### Density, mean nearest-neighbour distance and effective electron mass across crystals that contain oxygen

For 17 crystals that contain oxygen, I ran r2SCAN calculations in VASP and collected the density, mean nearest-neighbour distance and effective electron mass in the table below.

```
crystal               structure  density (g/cm³)  mean nearest-neighbour distance (Å)  electron mass (mₑ)
ZrTiSi2N4O2                  P1              3.3                               1.7136                 2.6
Y2AsPO8                   I-4m2              4.5                               1.7319                 0.6
HfGa4Si2GeO14                Cm              5.3                               1.7427                 0.4
Rb2ZnSeSO6                 R-3m              4.4                               1.9157                 0.6
Ti3GeO8                    Pmmm              4.7                               1.9308                 0.7
CaCu2O2                I4_1/amd              5.0                               1.9332                 0.3
NaLaSi2O6                P4/mmm              5.5                               1.9341                 0.4
YTaNbInO8                    P2              6.7                               1.9642                 1.8
GaInO3                      R-3              6.9                               1.9886                 0.2
LaTiNO2              I2_12_12_1              6.3                               2.0789                 1.1
Zr3SnO8                    Immm              5.7                               2.0838                 0.7
BaHfSn2O7                  Imma              7.5                               2.1021                 0.3
Ba2Ti3PbO9                P-3m1              6.8                               2.1516                 0.7
BaSrHf2O6                  Cmcm              8.0                               2.2070                 0.5
CaIn2O4                  spinel              5.5                               2.2082                 0.3
HfSnO3         cubic perovskite              8.3                               2.2232                 0.3
CsCuO                    I4/mmm              4.8                               2.2239                 0.4
```

There is a tendency for the mean nearest-neighbour distance to be larger where the density is higher. Compare GaInO3 with CsCuO: at 6.9 g/cm³ against 4.8 g/cm³, the density of GaInO3 is higher, while its mean nearest-neighbour distance of 1.9886 Å is smaller than the 2.2239 Å of CsCuO. Of all entries, CsCuO has the largest mean nearest-neighbour distance (2.2239 Å), while the mean nearest-neighbour distance of ZrTiSi2N4O2 is smallest (1.7136 Å).